For 10 crystals of two elements, the table gives the volumes per atom as calculated with vdW-DF2 using VASP 6.6.1. No calculation is needed for the mean atomic mass, which the formula fixes.

| crystal | volume per atom (Å³) | mean atomic mass (u) |
|---|---|---|
| BaO2 (I4/mmm) | 18.25 | 56.4 |
| BAs (zinc blende) | 14.75 | 42.9 |
| BeTe (zinc blende) | 24.10 | 68.3 |
| SnS2 (CdI2 type) | 25.55 | 60.9 |
| Mg3Sb2 (P-3m1) | 28.39 | 63.3 |
| BN (zinc blende) | 6.11 | 12.4 |
| GaP (zinc blende) | 22.28 | 50.3 |
| NaI (rock salt) | 35.44 | 74.9 |
| SrCd (CsCl type) | 35.97 | 100.0 |
| YSb (rock salt) | 32.19 | 105.3 |

The volume per atom ranges from 6.11 Å³ for BN to 35.97 Å³ for SrCd. In most cases, a crystal with a larger volume per atom also has a higher mean atomic mass. SnS2 has a larger volume per atom than BeTe (25.55 Å³ against 24.10 Å³). Its mean atomic mass, at 60.9 u, is nevertheless lower than the 68.3 u of BeTe.